For 13 crystals that contain lead, the transverse speed of sound, effective electron mass, longitudinal speed of sound and bulk modulus given here come from r2SCAN+rVV10 calculations run in the unnamed plane-wave code.

```json
[
  {"crystal": "RbPb2AsBr2 (P-6m2)", "transverse speed of sound (km/s)": 1.5, "electron mass (mₑ)": 0.167, "longitudinal speed of sound (km/s)": 2.850, "bulk modulus (GPa)": 31.80},
  {"crystal": "PbSbS2Br (C2/m)", "transverse speed of sound (km/s)": 1.5, "electron mass (mₑ)": 0.351, "longitudinal speed of sound (km/s)": 2.998, "bulk modulus (GPa)": 33.36},
  {"crystal": "WPbSe4 (I4_1/a)", "transverse speed of sound (km/s)": 1.1, "electron mass (mₑ)": 3.191, "longitudinal speed of sound (km/s)": 2.602, "bulk modulus (GPa)": 35.73},
  {"crystal": "PbSeO3 (P2_1/m)", "transverse speed of sound (km/s)": 1.8, "electron mass (mₑ)": 0.536, "longitudinal speed of sound (km/s)": 3.453, "bulk modulus (GPa)": 55.52},
  {"crystal": "PbS (rock salt)", "transverse speed of sound (km/s)": 2.1, "electron mass (mₑ)": 0.165, "longitudinal speed of sound (km/s)": 3.721, "bulk modulus (GPa)": 60.54},
  {"crystal": "ZrGePb2O6 (Amm2)", "transverse speed of sound (km/s)": 2.4, "electron mass (mₑ)": 0.391, "longitudinal speed of sound (km/s)": 4.610, "bulk modulus (GPa)": 110.87},
  {"crystal": "Ca4SnPbO8 (P2/m)", "transverse speed of sound (km/s)": 3.5, "electron mass (mₑ)": 0.437, "longitudinal speed of sound (km/s)": 6.281, "bulk modulus (GPa)": 128.49},
  {"crystal": "TiSnPb2O6 (P4mm)", "transverse speed of sound (km/s)": 2.7, "electron mass (mₑ)": 0.494, "longitudinal speed of sound (km/s)": 5.082, "bulk modulus (GPa)": 135.72},
  {"crystal": "ZrTiSnPbO6 (R3m)", "transverse speed of sound (km/s)": 2.6, "electron mass (mₑ)": 1.842, "longitudinal speed of sound (km/s)": 5.365, "bulk modulus (GPa)": 136.77},
  {"crystal": "MgPbO3 (R3c)", "transverse speed of sound (km/s)": 3.1, "electron mass (mₑ)": 0.290, "longitudinal speed of sound (km/s)": 5.520, "bulk modulus (GPa)": 138.05},
  {"crystal": "Ba2TiPbO6 (Fm-3m)", "transverse speed of sound (km/s)": 3.5, "electron mass (mₑ)": 0.374, "longitudinal speed of sound (km/s)": 6.133, "bulk modulus (GPa)": 155.81},
  {"crystal": "Sr2HfPbO6 (Fm-3m)", "transverse speed of sound (km/s)": 3.3, "electron mass (mₑ)": 0.342, "longitudinal speed of sound (km/s)": 5.939, "bulk modulus (GPa)": 157.45},
  {"crystal": "ScPb2SbO6 (P4/mmm)", "transverse speed of sound (km/s)": 3.3, "electron mass (mₑ)": 0.295, "longitudinal speed of sound (km/s)": 5.816, "bulk modulus (GPa)": 164.94}
]
```

The effective electron masses span 0.165 mₑ (PbS) to 3.191 mₑ (WPbSe4). Sorting by effective electron mass does not bring the transverse speeds of sound into any clear order.